**The shear modulus, formation energy and transverse speed of sound of crystals of three elements from calculation**

The shear modulus, formation energy and transverse speed of sound reported here for 13 crystals of three elements are calculated values. I obtained them with MACE-MPA-0+D3(BJ), as implemented in MACE, and list them in the table.

| crystal | structure | shear modulus (GPa) | formation energy (eV/atom) | transverse speed of sound (km/s) |
|---|---|---|---|---|
| ZrGeO4 | P2_1/c | 97.2 | -2.6382 | 4.2 |
| AlInO3 | R-3 | 91.4 | -2.4811 | 3.9 |
| AlInO3 | R32 | 89.7 | -2.4427 | 3.9 |
| HfGeO4 | Pc | 84.8 | -2.8047 | 3.2 |
| B6Sb5N | P31m | 46.8 | 0.3720 | 2.8 |
| Ba3Pb2O7 | I4/mmm | 45.0 | -2.0980 | 2.4 |
| ZnSiO3 | Amm2 | 44.6 | -2.3351 | 3.5 |
| Al6GaP7 | Cm | 43.1 | -0.5585 | 4.0 |
| LiInS2 | R-3m | 42.1 | -1.0373 | 3.1 |
| Al4As3P | P-43m | 37.4 | -0.4611 | 3.3 |
| NbInC2 | P6_3mc | 37.1 | 0.5913 | 2.4 |
| Mg2SnTe3 | Immm | 26.2 | -0.6409 | 2.2 |
| Li2AgI3 | Cmc2_1 | 3.8 | -1.1160 | 0.9 |

The formation energy and the shear modulus broadly run against each other in this table. A higher formation energy usually comes with a lower shear modulus. This does not hold for B6Sb5N and Li2AgI3. Although B6Sb5N has the higher formation energy (0.3720 eV/atom against -1.1160 eV/atom), its shear modulus (46.8 GPa) is higher than that of Li2AgI3 (3.8 GPa).